Films with (010) faces that contain silicon: density of states near the Fermi level, mean nearest-neighbour distance and work function

The table below lists the density of states near the Fermi level, mean nearest-neighbour distance and work function of 6 films with (010) faces that contain silicon, and every value in it was calculated with optB88-vdW in SIESTA 5.4.2.

```
crystal          crystal structure                     film  DOS within 0.2 eV of the Fermi level (states/eV per atom)  mean nearest-neighbour distance (Å)  work function (eV)
Ni2SiGe(010)                Pmn2_1                   10.7 Å                                                      0.470                                2.348                 4.7
Ni2PdIrSi4(010)                  –  12 Å, Ir at the surface                                                      0.427                                2.331                 4.5
Ni2PdRuSi4(010)                  –  12 Å, Ru at the surface                                                      0.393                                2.327                 4.2
Ni2PdPtSi4(010)                  –  12 Å, Pt at the surface                                                      0.470                                2.354                 4.7
TiMoSi2(010)                P2_1/m                    9.9 Å                                                      0.679                                2.482                 4.5
NiPdSi2(010)                     –  12 Å, Pd at the surface                                                      0.449                                2.360                 4.3
```

Reading down the column, we find that the density of states near the Fermi level is highest for TiMoSi2(010), at 0.679 states/eV per atom, and lowest for Ni2PdRuSi4(010), at 0.393 states/eV per atom. As a rule of thumb for this table, a higher density of states near the Fermi level mostly comes with a larger mean nearest-neighbour distance, even if not every pair of crystals follows it. An exception can be found in Ni2SiGe(010) and NiPdSi2(010). With 0.470 states/eV per atom, Ni2SiGe(010) has a higher density of states near the Fermi level than NiPdSi2(010) with 0.449 states/eV per atom, yet its mean nearest-neighbour distance (2.348 Å) is smaller than the mean nearest-neighbour distance of NiPdSi2(010) (2.360 Å).